# Data on minimum direct gaps for crystals that contain titanium

Calculations with r2SCAN in the unnamed code supplied the minimum direct gaps shown here for 7 crystals that contain titanium. Structures used here were relaxed beforehand with PBE. Unlike the other columns, the mean atomic mass comes directly from the formula, not from calculation.

| crystal | structure | mean atomic mass (u) | minimum direct gap (eV) |
|---|---|---|---|
| Zr2TiSiO8 | Cmmm | 32.2 | 2.02 |
| BaSrTi2O6 | Pm | 41.7 | 2.84 |
| TiWO5 | I4mm | 44.5 | 1.05 |
| TiWO5 | Pmma | 44.5 | 1.09 |
| Ba2NaLaTi4O12 | P4/mmm | 41.0 | 2.17 |
| Hf3TiO8 | P-4m2 | 59.3 | 2.66 |
| Ba2SrTi3O9 | Cmmm | 43.3 | 2.30 |

Comparing mean atomic mass with minimum direct gap across the entries reveals no clear pattern. Values of minimum direct gap range from 1.05 eV for TiWO5 (I4mm) up to 2.84 eV for BaSrTi2O6. Crystals that contain barium, 3 in all, reach a mean minimum direct gap of 2.44 eV. The remaining ones come to 1.71 eV.